### Calculated defect formation energy, maximum shift of a host atom and density of states near the Fermi level for point defects in crystals that contain tantalum

The table lists defect formation energy, maximum shift of a host atom and density of states near the Fermi level for 8 point defects in crystals that contain tantalum. All values were calculated with rev-vdW-DF2 in VASP 6.6.1.

| crystal | crystal structure | defect | defect formation energy (eV) | max. shift of a host atom (Å) | DOS within 0.4 eV of the Fermi level (states/eV per atom) |
|---|---|---|---|---|---|
| TaMoSe4 | P-6m2 | Mo vacancy, cell of 23 atoms | 5.012 | 0.03 | 0.717 |
| TaW3Se8 | Pmm2 | Ta-on-W antisite (site 3 of 3), cell of 24 atoms | -0.711 | 0.03 | 0.470 |
| TaMoSeS3 | P3m1 | Se-on-Mo antisite, cell of 24 atoms | 5.429 | 0.15 | 0.488 |
| TaMoTe2Se2 | P-6m2 | Mo-on-Te antisite, cell of 24 atoms | 2.112 | 0.21 | 0.336 |
| TaMoTeSe3 | P3m1 | Cu interstitial, cell of 25 atoms | 0.655 | 0.30 | 0.433 |
| TaPtSe4 | P-3m1 | Ta interstitial, cell of 25 atoms | 0.246 | 0.41 | 0.445 |
| TaWTe4 | P-6m2 | Te interstitial, cell of 25 atoms | 2.562 | 0.43 | 0.273 |
| TaMoTe4 | P-6m2 | Te interstitial, cell of 25 atoms | 2.859 | 1.33 | 0.314 |

Crystals with a larger maximum shift of a host atom mostly have a lower density of states near the Fermi level. The trend is not strict. Not every crystal fits. The Ta interstitial in TaPtSe4 has a larger maximum shift of a host atom than the Mo-on-Te antisite in TaMoTe2Se2 (0.41 Å against 0.21 Å), but a higher density of states near the Fermi level (0.445 states/eV per atom against 0.336 states/eV per atom). Of the crystals listed, 4 contain tellurium. On average their density of states near the Fermi level is 0.339 states/eV per atom, against 0.530 states/eV per atom for the rest. The defects are neutral. Their energies are for atoms exchanged with the pure elements.